### Calculated density and volume per atom of crystals of the CsCl type

Below are 8 crystals of the CsCl type with their density and volume per atom. The values come from calculations with PBE, run in the unnamed code.

| crystal | density (g/cm³) | volume per atom (Å³) |
|---|---|---|
| MgS | 2.67 | 17.5 |
| RbTl | 5.31 | 45.3 |
| KHf | 5.62 | 32.1 |
| AlFe | 5.79 | 11.9 |
| SnH | 6.47 | 15.4 |
| YHg | 9.29 | 25.9 |
| FePb | 11.13 | 19.6 |
| RuBi | 13.07 | 19.7 |

In this table, the density does not follow the volume per atom in any clear way. Density equals mean atomic mass over volume per atom. If the mass is in u and the volume in Å³, the ratio times 1.6605 gives g/cm³. The density ranges from 2.67 g/cm³ for MgS to 13.07 g/cm³ for RuBi.